For 7 crystals of space group R-3c that contain sulfur, the lattice parameters a were calculated with PBEsol using CP2K 2026.2 and are given below. The column of mean atomic mass is derived from the formula alone.

\begin{tabular}{lrr}
\hline
crystal & a (Å) & mean atomic mass (u) \\
\hline
In2S3 & 6.614 & 65 \\
Rh2S3 & 5.961 & 60 \\
Al2S3 & 6.061 & 30 \\
LiBiS3 & 7.329 & 62 \\
Ga2S3 & 6.157 & 47 \\
LuScS3 & 6.793 & 63 \\
FeCS3 & 5.346 & 33 \\
\hline
\end{tabular}

Among these crystals, the lattice parameter a of LiBiS3 is largest, at 7.329 Å. That of FeCS3 is smallest, at 5.346 Å. A higher mean atomic mass mostly goes with a larger lattice parameter a.

The trend does not hold for In2S3 and LiBiS3. Although the mean atomic mass of In2S3 is higher (65 u versus 62 u), its lattice parameter a, 6.614 Å, is smaller than that of LiBiS3, 7.329 Å. The lattice parameter a grows steadily as one element descends its group: Al2S3 6.061 Å, Ga2S3 6.157 Å, In2S3 6.614 Å.